## Density of states near the Fermi level and volume per atom in a set of crystals that contain molybdenum

The following table gives the density of states near the Fermi level and volume per atom for 9 crystals that contain molybdenum. The values are results of PBE+D3(BJ) calculations run in GPAW 26.7.0.

| crystal | structure | DOS within 0.2 eV of the Fermi level (states/eV per atom) | volume per atom (Å³) |
|---|---|---|---|
| NbMoSe4 | Cm | 0.551 | 20.022 |
| TaMoAs2Cl2 | Cm | 0.490 | 18.500 |
| ReMoP2Br2 | P-6m2 | 0.623 | 17.904 |
| ReMoTe4 | Cm | 0.444 | 24.250 |
| MoSnTe2Se2 | P-6m2 | 0.308 | 23.863 |
| NbMoSe2S2 | P3m1 | 0.470 | 19.070 |
| WMoN2F2 | P-6m2 | 1.208 | 11.828 |
| ReMoSe4 | P-6m2 | 0.549 | 19.323 |
| TaMoTe2Se2 | P3m1 | 0.542 | 22.653 |

Among the entries, ReMoTe4 has the largest volume per atom, at 24.250 Å³, and WMoN2F2 has the smallest volume per atom, at 11.828 Å³. The data suggest an inverse link between density of states near the Fermi level and volume per atom, in the sense that a smaller volume per atom is mostly found together with a higher density of states near the Fermi level. The trend does not hold for all pairs. The density of states near the Fermi level of NbMoSe4 is higher than that of TaMoAs2Cl2 (0.551 states/eV per atom against 0.490 states/eV per atom), but its volume per atom is larger (20.022 Å³ against 18.500 Å³). Averaged over the 3 crystals that contain tellurium, the volume per atom is 23.589 Å³. The average for the other crystals is 17.774 Å³.